### Survey of maximum atomic spin moment and density of states near the Fermi level across crystals of three elements

The following 18 crystals of three elements were calculated with LDA. The program was SIESTA 5.4.2. The table shows their maximum atomic spin moment and density of states near the Fermi level.

| crystal | structure | max. spin moment of an atom (μB) | DOS within 0.2 eV of the Fermi level (states/eV per atom) |
|---|---|---|---|
| CuSn3O4 | P4mm | 0.0 | 0.347 |
| MnNi2Sb | Heusler | 3.3 | 0.531 |
| TiCrN2 | P4/mmm | 2.0 | 0.532 |
| ReMoSe4 | P-6m2 | 0.0 | 0.554 |
| CoBi2Te4 | R-3m | 0.0 | 0.567 |
| CdCuO2 | P3m1 | 0.0 | 0.733 |
| Ba2FeI6 | Fm-3m | 3.3 | 0.782 |
| Ni2PbO3 | Cmmm | 0.0 | 0.817 |
| Mn4Te3Se | Pm-3m | 4.2 | 0.842 |
| HfTa2Fe | P4/mmm | 0.6 | 0.846 |
| Cr2TeSe | P4mm | 0.3 | 0.880 |
| Fe2TeSe | P4mm | 1.6 | 0.885 |
| KCoF3 | cubic perovskite | 2.6 | 0.888 |
| RuPbO3 | cubic perovskite | 0.3 | 0.928 |
| CuSO4 | F-43m | 0.5 | 0.959 |
| Co2Ag3Ru | P2/m | 1.5 | 1.132 |
| CoNi2Pd3 | C2/m | 1.9 | 1.291 |
| PtReSb | half-Heusler | 0.5 | 1.770 |

Knowing the density of states near the Fermi level of a crystal in this table does not tell us much about its maximum atomic spin moment. We may divide the table into two groups. The 5 crystals that contain oxygen have a mean maximum atomic spin moment of 0.2 μB. The others have one of 1.7 μB. In density of states near the Fermi level, Mn4Te3Se and HfTa2Fe are nearly alike, at 0.842 states/eV per atom and 0.846 states/eV per atom. In maximum atomic spin moment they differ clearly, at 4.2 μB and 0.6 μB.